For 10 crystals of three elements I have put together the effective electron mass, effective hole mass, volume per atom and formation energy below. None of these numbers are measured. They come from r2SCAN calculations run in VASP.

```
crystal           electron mass (mₑ)  hole mass (mₑ)  volume per atom (Å³)  formation energy (eV/atom)
Mg2As2O7 (C2/m)                0.418             1.4                11.802                      -2.086
TlAsF6 (R-3)                   0.897             3.3                14.902                      -2.336
Ca5Mg3C16 (Fmmm)               0.487             1.5                15.654                      -0.003
NaLiSe2 (P-3m1)                0.314             1.2                22.403                      -0.991
Mg2TeSe (R-3m)                 0.260             0.3                23.276                      -1.187
GaAgSe2 (I-42d)                0.095             0.2                24.855                      -0.540
Zn5Te4S (R3m)                  0.170             0.3                26.699                      -0.602
ScTlSe2 (I4/mcm)               0.398             0.7                28.928                      -1.282
In2TeO (Ima2)                  0.308             0.3                30.057                      -0.672
Mg4Te3Se (P-43m)               0.233             0.5                31.678                      -1.146
```

Of the crystals in the table, TlAsF6 has the largest effective electron mass (0.897 mₑ) and GaAgSe2 the smallest effective electron mass (0.095 mₑ). On the whole, the effective hole mass goes up with the effective electron mass: where the effective electron mass is larger, the effective hole mass is mostly larger too. An example that does not fit is In2TeO, whose effective electron mass of 0.308 mₑ is larger than the 0.233 mₑ of Mg4Te3Se, while its effective hole mass, at 0.3 mₑ, is smaller than the 0.5 mₑ of Mg4Te3Se. If you separate out the 5 crystals that contain selenium, their mean effective electron mass is 0.260 mₑ, compared with 0.456 mₑ for the rest.